Calculated change in volume per atom and density of states near the Fermi level of point defects in crystals that contain titanium

The table below lists the calculated change in volume per atom and density of states near the Fermi level of 7 point defects in crystals that contain titanium. All values were obtained with HSE06 in the unnamed code.

| crystal | crystal structure | defect | change in volume (%) | DOS within 0.4 eV of the Fermi level (states/eV per atom) |
|---|---|---|---|---|
| Ti | hcp | 3.12% Sr | 2.86 | 0.70 |
| Ti5Se4 | I4/m | Hf-doped, cell of 27 atoms | 1.43 | 0.53 |
| TiAl2NiCu4 | Pmmm | 25% Ge, +1% biaxial strain in the (010) plane | 1.38 | 0.40 |
| TiAg | P4/nmm | Cd-doped, cell of 32 atoms | 0.48 | 0.34 |
| Ti3In3Ir2 | P-62m | Mo-doped, cell of 24 atoms | -0.45 | 0.26 |
| Ti2N | I4_1/amd | 12.5% V | -1.91 | 0.35 |
| Ti3Au | Pm-3n | 25% Ni | -2.33 | 0.71 |

Among these crystals, Ti3Au with 25% Ni has the highest density of states near the Fermi level at 0.71 states/eV per atom, while Mo-doped Ti3In3Ir2 has the lowest at 0.26 states/eV per atom. Sorting the crystals by change in volume per atom brings no visible order to their density of states near the Fermi level.